Calculated defect formation energy, outward shift of the neighbours and maximum shift of a host atom of point defects in crystals that contain mercury

Here we consider 19 point defects in crystals that contain mercury and report their defect formation energy, outward shift of the neighbours and maximum shift of a host atom, which were calculated at the PET-OMat-S+D3(BJ) level with UPET.

| crystal | crystal structure | defect | defect formation energy (eV) | mean outward shift of neighbours (Å) | max. shift of a host atom (Å) |
|---|---|---|---|---|---|
| Cs4CdHgTe2 | R-3m | Hg-on-Cd antisite, −2% biaxial strain in the (0001) plane, cell of 32 atoms | -0.6 | 0.00 | 0.013 |
| MgZnHg3Te5 | Imm2 | Zn-on-Hg antisite (site 3 of 3), cell of 30 atoms | -0.6 | -0.17 | 0.187 |
| Zn3Hg3TeSe5 | P3m1 | Hg vacancy (next to 1 Se and 3 Te), cell of 35 atoms | 0.0 | -0.46 | 0.479 |
| CdHgTeS | P3m1 | Te-on-S antisite, cell of 36 atoms | 0.2 | 0.21 | 0.329 |
| GaCuHg2Se4 | I-42m | Cu vacancy, cell of 31 atoms | 0.3 | -0.13 | 0.143 |
| Zn4HgSe2S3 | R3m | Se-on-S antisite (site 3 of 3), cell of 30 atoms | 0.4 | 0.09 | 0.095 |
| Zn2CdHg3Te6 | Cm | Hg-on-Zn antisite (site 2 of 2), cell of 24 atoms | 0.6 | 0.14 | 0.180 |
| SrCa3Hg2Sn2 | P-4m2 | Ca-on-Hg antisite, cell of 32 atoms | 0.8 | 0.03 | 0.180 |
| CuAgHgSnTe4 | I-4 | Hg vacancy, cell of 31 atoms | 0.9 | -0.33 | 0.345 |
| ZnHg2SeS2 | P3m1 | Se vacancy, cell of 23 atoms | 1.1 | -0.39 | 0.650 |
| LiHgP | R3m | P vacancy, +3% biaxial strain in the (111) plane, cell of 23 atoms | 1.2 | 0.00 | 0.734 |
| CdHgTeSe | P3m1 | Te vacancy, cell of 35 atoms | 1.4 | -0.45 | 0.845 |
| TiHg4GeSe8 | C2 | Hg vacancy (site 2 of 3), cell of 27 atoms | 1.5 | -0.35 | 1.307 |
| HgZnTe2 | R3m | Zn vacancy, +2.4% biaxial strain in the (0001) plane, cell of 27 atoms | 1.7 | -0.13 | 0.416 |
| CdHg3Te4 | P-43m | Te vacancy, cell of 31 atoms | 1.8 | -0.50 | 0.886 |
| MgHgTe2 | R3m | Te vacancy (next to 1 Hg and 3 Mg), cell of 27 atoms | 2.0 | -0.26 | 1.984 |
| KHgAs | P6_3/mmc | K vacancy, cell of 23 atoms | 2.3 | -0.02 | 0.086 |
| CdHg2S3 | P3m1 | Hg vacancy (site 1 of 2), cell of 23 atoms | 2.6 | -0.19 | 0.228 |
| Cd5HgS6 | Cm | Cd vacancy (site 1 of 5), cell of 23 atoms | 3.9 | -0.13 | 0.193 |

Among these crystals, the Te-on-S antisite in CdHgTeS has the largest outward shift of the neighbours, at 0.21 Å, while the Te vacancy in CdHg3Te4 has the smallest, at -0.50 Å. A larger outward shift of the neighbours generally goes along with a smaller maximum shift of a host atom in this set. An example of an exception is provided by the Te-on-S antisite in CdHgTeS and the Cu vacancy in GaCuHg2Se4. The outward shift of the neighbours is larger for the Te-on-S antisite in CdHgTeS (0.21 Å) than for the Cu vacancy in GaCuHg2Se4 (-0.13 Å), but the maximum shift of a host atom is larger for the Te-on-S antisite in CdHgTeS, at 0.329 Å against 0.143 Å. These energies describe neutral defects and are referred to the pure elements as the source and sink of atoms.